### Computed bulk moduli for a set of crystals that contain indium

Here we compare 12 crystals that contain indium in terms of their bulk moduli. The values were computed with SevenNet-l3i5, using SevenNet. The mean atomic mass is included for reference. It comes from the formula, not from the calculations. Calculations of this kind do not tell us whether all of these crystals can be made, and some of them exist only on paper.

```
crystal                    mean atomic mass (u)  bulk modulus (GPa)
AlInCu2O4 (C2/m)                             42                 148
InAlN2 (P3m1)                                42                 148
InCoO3 (cubic perovskite)                    44                 259
YSc2In2N5 (Imm2)                             48                 168
MgTiInC (P-6m2)                              50                  70
Al3InSb2AsP (Cm)                             68                  57
Ga5InSb3P3 (Cm)                              77                  52
MgGaIn2 (I-4m2)                              81                  39
Al2GaInSb4 (R3m)                             91                  38
Al2In3Sb3As2 (Imm2)                          91                  46
Ga4InSb5 (Imm2)                             100                  27
In3Te2S (P-3m1)                             105                  43
```

The bulk modulus is highest for InCoO3 (259 GPa) and lowest for Ga4InSb5 (27 GPa). There is a general tendency for the bulk modulus to be lower where the mean atomic mass is higher. The tendency breaks down for In3Te2S and Al2GaInSb4: In3Te2S has the higher mean atomic mass of the two (105 u against 91 u), yet its bulk modulus (43 GPa) is higher than that of Al2GaInSb4 (38 GPa). Averaged over the 5 crystals that contain antimony, the bulk modulus is 44 GPa, compared with 125 GPa for the remaining ones.